### Point defects in crystals that contain gallium: outward shift of the neighbours and defect formation energy

For 9 point defects in crystals that contain gallium I ran SevenNet-0 calculations in SevenNet to get the outward shift of the neighbours and defect formation energy. The values are in the table.

```
crystal     crystal structure                                             defect  mean outward shift of neighbours (Å)  defect formation energy (eV)
GaAlP2                    R3m                Al-on-Ga antisite, cell of 28 atoms                                -0.013                          -0.5
AlGaInAs3                  Cm  Al-on-Ga antisite (site 2 of 2), cell of 24 atoms                                -0.012                          -0.3
BaGa6Ag                P4/mmm                       Ag vacancy, cell of 31 atoms                                -0.236                           0.4
GaIn2Sb3                 P3m1                       Ga vacancy, cell of 23 atoms                                -0.199                           1.1
Al3GaSb3As                R3m                Al-on-As antisite, cell of 32 atoms                                 0.061                           1.9
Al2GaInO6                  R3          O vacancy (3-fold site), cell of 39 atoms                                 0.013                           5.0
Al2Ga3InN6               P3m1         Ga vacancy (site 2 of 3), cell of 35 atoms                                 0.272                           7.1
AlGaO3                     Cm         O vacancy (next to 3 Al), cell of 29 atoms                                 0.024                           7.1
ScGaN2                   P3m1                       Sc vacancy, cell of 35 atoms                                 0.210                           8.6
```

The defect formation energy runs from -0.5 eV for the Al-on-Ga antisite in GaAlP2 up to 8.6 eV for the Sc vacancy in ScGaN2. Crystals with a larger outward shift of the neighbours mostly have a higher defect formation energy as well, though not in every case. I note the Al-on-Ga antisite in GaAlP2 as an exception. Against the Ag vacancy in BaGa6Ag, it has the larger outward shift of the neighbours (-0.013 Å against -0.236 Å), while its defect formation energy is lower (-0.5 eV against 0.4 eV). Defect energies are for neutral defects, with atoms exchanged with the pure elements.